**Table of elastic constant C11, elastic constant C12, elastic constant C33 and elastic constant C13 for crystals of four elements**

The table lists elastic constant C11, elastic constant C12, elastic constant C33 and elastic constant C13 for 9 crystals of four elements. All values were calculated at the MACE-MPA-0+D3(BJ) level with MACE 0.3.16.

| crystal | structure | C11 (GPa) | C12 (GPa) | C33 (GPa) | C13 (GPa) |
|---|---|---|---|---|---|
| YScAl2N4 | R-3m | 413.0 | 150 | 501.09 | 97.64 |
| Ba2Ti3PbO9 | P-3m1 | 326.0 | 111 | 334.77 | 101.70 |
| KLaHf2O6 | P4/mmm | 325.5 | 85 | 356.29 | 107.83 |
| Y2AlIn2N5 | R-3m | 290.3 | 138 | 343.51 | 87.41 |
| ScAl2InN4 | P3m1 | 263.0 | 119 | 279.79 | 110.83 |
| Lu2YGaO6 | P-6m2 | 250.9 | 142 | 194.18 | 105.58 |
| Mg2Zn4Te3Se3 | P3m1 | 74.2 | 40 | 91.01 | 30.10 |
| CuAsPCl | P3m1 | 70.1 | 30 | 46.09 | 18.62 |
| Bi2Sb2Te5Se | R3m | 69.1 | 23 | 45.13 | 28.49 |

In most cases, the higher the elastic constant C11, the higher the elastic constant C33. Ba2Ti3PbO9 departs from the tendency relative to KLaHf2O6: elastic constant C11 326.0 GPa against 325.5 GPa, elastic constant C33 334.77 GPa against 356.29 GPa. Its elastic constant C33 is thus lower although its elastic constant C11 is higher. Of all entries, YScAl2N4 has the highest elastic constant C11, at 413.0 GPa, and Bi2Sb2Te5Se the lowest, at 69.1 GPa. The 3 crystals that contain aluminium have a mean elastic constant C11 of 322.1 GPa. For the others, the mean is 186.0 GPa.